In the table that follows, 7 oxygen-doped crystals are listed together with their distance to the site's neighbours and change in volume per atom, as calculated with PET-OMat-S+D3(BJ) in UPET.

| crystal | crystal structure | defect | mean distance to neighbours (Å) | change in volume (%) |
|---|---|---|---|---|
| Al2PN | P3m1 | O-doped, cell of 36 atoms | 2.1967 | 1.698 |
| Si5GeN8 | R-3m | O-doped, cell of 28 atoms | 1.9679 | -0.012 |
| Al5InN6 | P3m1 | O-doped, cell of 48 atoms | 1.9828 | -0.066 |
| AlN | zinc blende | O-doped, cell of 54 atoms | 1.9583 | -0.339 |
| GaAl3N4 | Pm-3m | O-doped, cell of 32 atoms | 2.0942 | -0.661 |
| Si5SnN8 | Pm | O-doped, cell of 28 atoms | 1.6538 | -0.702 |
| BiTeCl | P6_3mc | O-doped, cell of 24 atoms | 2.3378 | -2.525 |

The change in volume per atom and the distance to the site's neighbours do not appear to be related in any clear way for the crystals listed here.